# Crystals with the rutile structure and their calculated minimum direct gaps

Listed below are the minimum direct gaps of 7 crystals with the rutile structure. The numbers come from calculations with r2SCAN as the method and Quantum ESPRESSO as the code. Before these calculations, the crystal structures had been relaxed with PBEsol. Unlike the other columns, the mean atomic mass needs no calculation. It is fixed by the chemical formula.

```json
[
  {"crystal": "ZnF2", "mean atomic mass (u)": 34, "minimum direct gap (eV)": 4.56},
  {"crystal": "HfO2", "mean atomic mass (u)": 70, "minimum direct gap (eV)": 4.29},
  {"crystal": "ZrO2", "mean atomic mass (u)": 41, "minimum direct gap (eV)": 4.21},
  {"crystal": "MnF2", "mean atomic mass (u)": 31, "minimum direct gap (eV)": 3.36},
  {"crystal": "CaH2", "mean atomic mass (u)": 14, "minimum direct gap (eV)": 3.24},
  {"crystal": "NiF2", "mean atomic mass (u)": 32, "minimum direct gap (eV)": 2.78},
  {"crystal": "TiO2", "mean atomic mass (u)": 27, "minimum direct gap (eV)": 2.37}
]
```

Of all crystals in the table, ZnF2 has the largest minimum direct gap, at 4.56 eV, and TiO2 the smallest, at 2.37 eV. Crystals with a higher mean atomic mass tend to have a larger minimum direct gap as well. HfO2 and ZnF2 go against this tendency: HfO2 has the higher mean atomic mass (70 u against 34 u), yet its minimum direct gap is smaller, 4.29 eV against 4.56 eV.